Below are 10 crystals that contain lithium. The band gaps in the table come from optB88-vdW calculations run in VASP 6.6.1. Before these calculations, the structures had been relaxed with PBEsol. The calculations do not produce the mean atomic mass. It is taken from the formula.

| crystal | structure | mean atomic mass (u) | band gap (eV) |
|---|---|---|---|
| Li4InH4 | I4/m | 16 | 0.000 |
| Li2AlGaTe4 | Pc | 78 | 1.769 |
| Li2AlNiO4 | C2/m | 20 | 0.000 |
| KLiTe | P4/nmm | 58 | 2.599 |
| Li4AgF5 | I4/mmm | 23 | 0.513 |
| Li2AlGaSe4 | Pc | 53 | 2.352 |
| Li4RhH4 | I4/m | 15 | 0.000 |
| Li4SiCS6 | C2 | 22 | 1.133 |
| CsLiTe | P4/nmm | 89 | 2.269 |
| Li3Au | P4/mmm | 54 | 0.000 |

Li2AlGaSe4 and Li3Au have nearly the same mean atomic mass (53 u and 54 u), but clearly different band gaps: 2.352 eV and 0.000 eV. There is a tendency for the band gap to be larger where the mean atomic mass is higher. Compare Li3Au with Li4SiCS6: at 54 u against 22 u, the mean atomic mass of Li3Au is higher, while its band gap of 0.000 eV is smaller than the 1.133 eV of Li4SiCS6. Whether every one of these crystals can actually be made is not something these calculations tell you. Some are known only on paper.